### A table of crystals of space group Pmn2_1 that contain sulfur and their lattice parameter b, refractive index, static permittivity and maximum zone-centre phonon frequency without LO shift

This table collects 7 crystals of space group Pmn2_1 that contain sulfur together with their lattice parameter b, refractive index, static permittivity and maximum zone-centre phonon frequency without LO shift. The values come from calculations with r2SCAN, run in the unnamed code.

```
crystal,b (Å),long-wavelength refractive index,static relative permittivity,"max. phonon at Γ, no LO shift (cm⁻¹)"
Li2ZnSiS4,6.804,2.082,7,541.27
ZnAg2SiS4,7.045,2.411,8,527.29
ZnCu2SiS4,6.409,2.588,9,516.09
Cu3PS4,6.289,2.941,10,496.96
Li2CdSnS4,6.985,2.141,8,396.29
Zn2SeS,6.765,2.418,9,319.18
In2TeS,5.167,3.127,15,306.30
```

The lattice parameter b runs from 5.167 Å for In2TeS up to 7.045 Å for ZnAg2SiS4. As a general tendency, the static permittivity is lower where the lattice parameter b is larger. Here is one case that does not fit: the lattice parameter b is 7.045 Å for ZnAg2SiS4 and 6.804 Å for Li2ZnSiS4, while the static permittivity is 8 for ZnAg2SiS4 and 7 for Li2ZnSiS4, so ZnAg2SiS4 has the higher static permittivity of the two. The crystals that contain zinc, 4 in all, have a mean lattice parameter b of 6.756 Å, while the other crystals have a mean of 6.147 Å.